# Surface energy and mean nearest-neighbour distance for films that contain tellurium

Below are the surface energy and mean nearest-neighbour distance of 19 films that contain tellurium. These were computed, not measured. We used PET-OMat-S+D3(BJ) as run in UPET.

```
crystal            crystal structure    film  surface energy (J/m²)  mean nearest-neighbour distance (Å)
HgCdTe2(11-20)                   R3m   6.9 Å                   0.33                                 2.80
ZnCdTe2(11-20)                  P3m1   6.8 Å                   0.35                                 2.68
MgCd4TeS4(100)                 I-4m2   4.3 Å                   0.46                                 2.48
CdHgTeS(11-20)                   R3m   4.4 Å                   0.27                                 2.56
Cd3TeSeS(11-20)                 P3m1   8.7 Å                   0.38                                 2.60
Cd5Te2Se3(100)                  Imm2   4.5 Å                   0.35                                 2.64
ZnTe(110)                zinc blende   6.6 Å                   0.47                                 2.61
ZnBeTeS(11-20)                   R3m   5.9 Å                   0.29                                 2.23
AlCuTe2(110)                   I-42d   8.5 Å                   0.56                                 2.55
LiInTe2(11-20)                  P3m1   4.6 Å                   0.34                                 2.71
Hg3Te2Se(100)                  I-4m2   9.0 Å                   0.26                                 2.71
HgZnTe2(11-20)                   R3m   6.7 Å                   0.34                                 2.67
La2ZnP2Te(11-20)               P-6m2   9.2 Å                   0.73                                 2.56
Ag2Te(001)                    P2_1/c  11.4 Å                   0.74                                 2.78
NaSbTe2(11-20)                  R-3m   6.5 Å                   0.63                                 3.05
CdTe(10-10)                 wurtzite   7.9 Å                   0.32                                 2.78
Cd2HgTe2Se(11-20)               P3m1   4.5 Å                   0.29                                 2.69
Zn2TeSe(11-20)                   R3m   6.2 Å                   0.48                                 2.47
Cd6Te5Se(10-10)                 P31m   6.9 Å                   0.35                                 2.75
```

NaSbTe2(11-20) had the largest mean nearest-neighbour distance in the table, 3.05 Å. ZnBeTeS(11-20) had the smallest, 2.23 Å. Knowing the mean nearest-neighbour distance did not help to predict the surface energy here. The two were not clearly related. A similar mean nearest-neighbour distance did not mean a similar surface energy. CdHgTeS(11-20) and AlCuTe2(110) had mean nearest-neighbour distance values of 2.56 Å and 2.55 Å, but surface energy values of 0.27 J/m² and 0.56 J/m².